Mean nearest-neighbour distance and band gap results for films that contain oxygen

The table below lists the mean nearest-neighbour distance and band gap of 10 films that contain oxygen, calculated with PBEsol in Quantum ESPRESSO.

```
crystal	crystal structure	film	mean nearest-neighbour distance (Å)	band gap (eV)
Mg2Cd3O5(110)	–	8 Å, Mg at the surface	2.1606	0.0
LaO(110)	rock salt	3.6 Å	2.2386	0.0
Hf2V2SO7(010)	–	13 Å, S at the surface	1.9804	0.0
AuBiO3(010)	Ama2	6.6 Å	2.0078	1.1
ZnBeO2(110)	I-42d	6.0 Å	1.6616	2.7
Si3SO5(110)	–	11 Å, S at the surface	1.6560	3.0
ZrHfO4(001)	P2_1/c	5.4 Å	1.9621	3.6
ZrTiO4(010)	P2_1/m	3.6 Å	1.8793	3.6
LiAlO2(001)	P4_12_12	7.8 Å	1.7585	3.8
KCaCO3F(11-20)	–	8 Å, O at the surface	1.7639	4.0
```

- In most cases, the crystals with the larger mean nearest-neighbour distance showed the smaller band gap.
- The trend did not hold for KCaCO3F(11-20) compared with Si3SO5(110). Although KCaCO3F(11-20) had the larger mean nearest-neighbour distance (1.7639 Å versus 1.6560 Å), its band gap (4.0 eV) was larger than that of Si3SO5(110) (3.0 eV).
- The tendency also failed for ZrHfO4(001) compared with ZnBeO2(110). The mean nearest-neighbour distance was larger for ZrHfO4(001), at 1.9621 Å against 1.6616 Å for ZnBeO2(110), and yet the band gap of ZrHfO4(001), at 3.6 eV, was larger than the 2.7 eV of ZnBeO2(110).